**Calculation record: density, mean nearest-neighbour distance and formation energy of crystals of four elements**

The table lists the calculated density, mean nearest-neighbour distance and formation energy of 16 crystals of four elements. All values were obtained with r2SCAN in the unnamed plane-wave code.

| crystal | density (g/cm³) | mean nearest-neighbour distance (Å) | formation energy (eV/atom) |
|---|---|---|---|
| In3Cu2Au4Pd3 (P3m1) | 11.3 | 2.5772 | -0.0275 |
| Hf2TiC2N (P-3m1) | 10.7 | 2.2436 | -1.4091 |
| TiAl2W3C2 (P3m1) | 10.6 | 2.2737 | -0.2697 |
| LaLuRh6B4 (P6/mmm) | 10.2 | 2.3497 | -0.7366 |
| Zr3Ta3Al2C4 (P3m1) | 8.7 | 2.3566 | -0.7833 |
| TiSnPb2O6 (Pmm2) | 8.5 | 2.0488 | -2.0534 |
| HfTiSbP (P-6m2) | 8.2 | 2.6001 | -1.0536 |
| Nb2Cr2CN (P4mm) | 7.7 | 2.0642 | -0.5600 |
| Ge2Pb2Te3Se (Pmmm) | 7.1 | 3.0608 | -0.2214 |
| CdGeBiP (R3m) | 6.9 | 2.5622 | 0.0963 |
| Ba2Zn3As2O2 (I4/mmm) | 6.3 | 2.4402 | -1.4677 |
| ScAlIn4N6 (P3m1) | 5.9 | 2.0741 | -0.5838 |
| Y2ScAlN4 (Cm) | 5.1 | 2.1428 | -1.6943 |
| GaIn2Ag3S6 (C2/m) | 5.0 | 2.4046 | -0.5293 |
| Si6GeSnC4 (Cm) | 4.1 | 2.0036 | 0.2565 |
| Li2Al2SeS3 (C2) | 2.4 | 2.3214 | -1.4342 |

The mean nearest-neighbour distance and the formation energy appear unrelated in these data. Of all entries, Ge2Pb2Te3Se has the largest mean nearest-neighbour distance (3.0608 Å) and Si6GeSnC4 the smallest mean nearest-neighbour distance (2.0036 Å). The mean nearest-neighbour distance of Ba2Zn3As2O2, 2.4402 Å, is close to that of GaIn2Ag3S6, 2.4046 Å. Their formation energies differ clearly: -1.4677 eV/atom against -0.5293 eV/atom.